Using r2SCAN as implemented in the unnamed code, the density of states near the Fermi level, change in volume per atom and distance to the site's neighbours were calculated for 9 point defects in crystals that contain silicon. The results are shown below.

```
crystal      crystal structure                                                             defect  DOS within 0.4 eV of the Fermi level (states/eV per atom)  change in volume (%)  mean distance to neighbours (Å)
Zr5Si3                P6_3/mcm                                         Sb-doped, cell of 48 atoms                                                      0.492                   0.9                             3.01
Ti5Si3                P6_3/mcm                                         Al-doped, cell of 48 atoms                                                      0.639                   0.5                             2.74
ZrCuSi2                 P4/nmm  As-doped, −1% biaxial strain in the (001) plane, cell of 32 atoms                                                      0.280                   0.6                             2.46
Si3C                       R3m                                                            11.1% B                                                      0.130                   1.1                             2.06
TaSi2                   P6_222                                                           11.1% Hf                                                      0.270                   1.0                             2.73
Ta2Si                   I4/mcm                                                           12.5% Sn                                                      0.560                   2.6                             2.72
Ti3Ta3Si2C4               P3m1                                          V-doped, cell of 48 atoms                                                      0.347                  -0.7                             2.18
TaSiC2                    P3m1                                         Al-doped, cell of 32 atoms                                                      0.180                   0.9                             2.03
ZrHfTi2Si8                Amm2                                         As-doped, cell of 36 atoms                                                      0.285                   0.7                             2.68
```

If we order the crystals by density of states near the Fermi level, the distance to the site's neighbours mostly increases along the list as well. A case that runs against it is V-doped Ti3Ta3Si2C4, whose density of states near the Fermi level of 0.347 states/eV per atom exceeds the 0.270 states/eV per atom of TaSi2 with 11.1% Hf, while its distance to the site's neighbours of 2.18 Å is smaller than the value for TaSi2 with 11.1% Hf, 2.73 Å.